The table below lists the mean nearest-neighbour distance, density of states near the Fermi level and formation energy of 13 crystals that contain niobium, calculated with PBEsol in VASP 6.6.1.

<table>
<tr><th>crystal</th><th>mean nearest-neighbour distance (Å)</th><th>DOS within 0.2 eV of the Fermi level (states/eV per atom)</th><th>formation energy (eV/atom)</th></tr>
<tr><td>NbCoO4 (Cmmm)</td><td>1.9071</td><td>0.4</td><td>-1.99</td></tr>
<tr><td>NbVO4 (P-4m2)</td><td>1.9626</td><td>0.3</td><td>-2.47</td></tr>
<tr><td>NbWCO (Pmma)</td><td>2.0936</td><td>0.5</td><td>-0.68</td></tr>
<tr><td>Ti2NbMoN4 (P2/m)</td><td>2.1119</td><td>0.5</td><td>-1.39</td></tr>
<tr><td>KNb2BiO6 (P4/mmm)</td><td>2.1801</td><td>0.4</td><td>-2.12</td></tr>
<tr><td>TaNb2CN2 (Amm2)</td><td>2.2192</td><td>0.4</td><td>-1.03</td></tr>
<tr><td>Ti2NbSi2Ge (P2/m)</td><td>2.5657</td><td>0.6</td><td>-0.52</td></tr>
<tr><td>Zr2TiNbSi4 (Pmmm)</td><td>2.6239</td><td>0.5</td><td>-0.56</td></tr>
<tr><td>Nb3Ge (Pm-3n)</td><td>2.6267</td><td>1.3</td><td>-0.34</td></tr>
<tr><td>TiNbAl5Cu (P4/mmm)</td><td>2.6820</td><td>0.7</td><td>-0.27</td></tr>
<tr><td>Nb2Cd3Sb4 (P-43m)</td><td>2.7206</td><td>0.8</td><td>0.30</td></tr>
<tr><td>NbW2 (P-3m1)</td><td>2.7560</td><td>0.4</td><td>-0.07</td></tr>
<tr><td>TaNb (Cmmm)</td><td>2.8418</td><td>1.4</td><td>0.00</td></tr>
</table>

The density of states near the Fermi level ranges from 0.3 states/eV per atom for NbVO4 to 1.4 states/eV per atom for TaNb. The formation energy and the density of states near the Fermi level show a broad tendency to go together. Crystals with a higher formation energy mostly also have a higher density of states near the Fermi level. A counterexample is provided by NbW2 and NbWCO. The former has the higher formation energy, -0.07 eV/atom as opposed to -0.68 eV/atom, but the lower density of states near the Fermi level, 0.4 states/eV per atom as opposed to 0.5 states/eV per atom. The 4 crystals that contain oxygen have a mean density of states near the Fermi level of 0.4 states/eV per atom, compared with 0.7 states/eV per atom for the remaining ones.